**Computed maximum zone-centre phonon frequency without LO shift and elastic constant C12 of crystals that contain silicon**

We calculate the maximum zone-centre phonon frequency without LO shift and elastic constant C12 of 7 crystals that contain silicon with PET-OMAD-S in UPET 0.3.1 and collect the values in the table below. Unlike the other columns, the mean atomic mass follows directly from the formula.

<table>
<tr><th>crystal</th><th>structure</th><th>max. phonon at Γ, no LO shift (cm⁻¹)</th><th>mean atomic mass (u)</th><th>C12 (GPa)</th></tr>
<tr><td>SiSn2Pb</td><td>P3m1</td><td>399.6</td><td>118.18</td><td>31.7</td></tr>
<tr><td>Si4Ge7Sn5</td><td>P3m1</td><td>409.4</td><td>75.89</td><td>40.0</td></tr>
<tr><td>TiSi2C3</td><td>I-4m2</td><td>816.3</td><td>23.34</td><td>51.2</td></tr>
<tr><td>NbSi3C4</td><td>P3m1</td><td>865.9</td><td>28.15</td><td>96.5</td></tr>
<tr><td>TaWSi2C4</td><td>P3m1</td><td>768.1</td><td>58.63</td><td>125.8</td></tr>
<tr><td>TaVSiC</td><td>R3m</td><td>698.9</td><td>68.00</td><td>137.3</td></tr>
<tr><td>NbSi2SnC2</td><td>P3m1</td><td>875.0</td><td>48.63</td><td>158.6</td></tr>
</table>

The maximum zone-centre phonon frequency without LO shift ranges from 399.6 cm⁻¹ for SiSn2Pb to 875.0 cm⁻¹ for NbSi2SnC2. In most pairs of crystals, the one with the higher maximum zone-centre phonon frequency without LO shift has the lower mean atomic mass. Compare NbSi2SnC2 with TiSi2C3: NbSi2SnC2 has the higher maximum zone-centre phonon frequency without LO shift (875.0 cm⁻¹ versus 816.3 cm⁻¹) but the higher mean atomic mass (48.63 u versus 23.34 u). Averaged over the 3 crystals that contain tin, the maximum zone-centre phonon frequency without LO shift is 561.3 cm⁻¹. The remaining crystals average 787.3 cm⁻¹.